The density and lattice parameter b given here for 7 crystals of space group Fmm2 are results of r2SCAN calculations carried out with the unnamed code.

| crystal | density (g/cm³) | b (Å) |
|---|---|---|
| CuAg6Pd5Sn4 | 10.43 | 11.8687 |
| Ba2CaTi4PbO12 | 6.00 | 11.2568 |
| Ca2Zr2S3O3 | 3.75 | 10.3193 |
| Ca2Hf2S3O3 | 5.46 | 10.2141 |
| Ca2Ti2S3O3 | 3.32 | 9.9476 |
| Ca2Ti2S5O | 3.14 | 9.7328 |
| Ca2Ti2SO5 | 3.42 | 8.5650 |

- The largest lattice parameter b in the table is found for CuAg6Pd5Sn4 (11.8687 Å), the smallest for Ca2Ti2SO5 (8.5650 Å).
- Crystals with a higher density tend to have a larger lattice parameter b as well.
- An exception is Ca2Hf2S3O3: its density is higher than that of Ca2Zr2S3O3 (5.46 g/cm³ against 3.75 g/cm³), yet its lattice parameter b is smaller (10.2141 Å against 10.3193 Å).
- The 4 crystals that contain titanium have a mean lattice parameter b of 9.8756 Å, the others one of 10.8007 Å.